## Computed band gap and effective electron mass in crystals that contain nitrogen

For 10 crystals that contain nitrogen, the band gap and effective electron mass were calculated with PBE, using GPAW. The values are collected below. The column for mean atomic mass is taken from the formula alone.

```
crystal,band gap (eV),mean atomic mass (u),electron mass (mₑ)
AlB3N4 (P-4m2),3.274,14.4,0.5
Ti3Si3N8 (P-6),1.926,24.3,1.2
ZrSi4GeN8 (P1),2.329,27.7,0.5
Sc2Al3InN6 (P1),2.711,30.8,0.4
ScAl2InN4 (Ama2),2.153,33.7,0.3
Sc4InN5 (I4/m),1.015,36.5,0.6
Si2GePbN4O2 (P1),1.594,42.4,0.6
YScInN3 (Imm2),1.214,48.5,0.4
ScIn2N3 (P-3m1),1.063,52.8,0.1
BaTeCNCl (P2_1/m),2.705,65.3,1.6
```

The effective electron mass is largest for BaTeCNCl (1.6 mₑ) and smallest for ScIn2N3 (0.1 mₑ). Sorted by band gap, the crystals show no clear pattern in their effective electron masses. For Sc2Al3InN6 the band gap is 2.711 eV and the effective electron mass 0.4 mₑ. For BaTeCNCl the band gap is about the same, 2.705 eV, but the effective electron mass is 1.6 mₑ. The mean effective electron mass is 0.4 mₑ for the 5 crystals that contain indium and 0.9 mₑ for those that do not.